The densities of states near the Fermi level shown below were computed for 9 crystals that contain ruthenium using PBEsol in FLEUR MaX-R8.1. The crystal structures entering these calculations had been relaxed with r2SCAN in a prior step. The mean atomic mass listed in the table follows from the formula alone and was not computed.

```
crystal	structure	DOS within 0.2 eV of the Fermi level (states/eV per atom)	mean atomic mass (u)
Al5Ni2Ru3	P2/m	0.239	55.55
Al3Ru2	I4/mmm	0.279	56.62
Al4Ni2IrRu	Pmm2	0.439	64.83
Nb2Ru	I4/mmm	0.959	95.63
TiRuBi2O6	C2/m	0.350	66.29
La2TiRuO6	P4/mmm	0.285	52.28
RuB2	Pmmn	0.216	40.90
Al6CuRu2	C2/m	0.211	47.51
TiTaCo5Ru	Pmm2	1.176	78.07
```

At one end of the range stands TiTaCo5Ru, with a density of states near the Fermi level of 1.176 states/eV per atom, and at the other Al6CuRu2, with 0.211 states/eV per atom. In most cases, a crystal with a higher mean atomic mass than another also has a higher density of states near the Fermi level.

An example of an exception is provided by Al5Ni2Ru3 and La2TiRuO6. The mean atomic mass is higher for Al5Ni2Ru3 (55.55 u) than for La2TiRuO6 (52.28 u), but the density of states near the Fermi level is lower for Al5Ni2Ru3, at 0.239 states/eV per atom against 0.285 states/eV per atom. If we separate the 4 crystals that contain aluminium from the rest, their mean density of states near the Fermi level is 0.292 states/eV per atom, against 0.597 states/eV per atom for the others.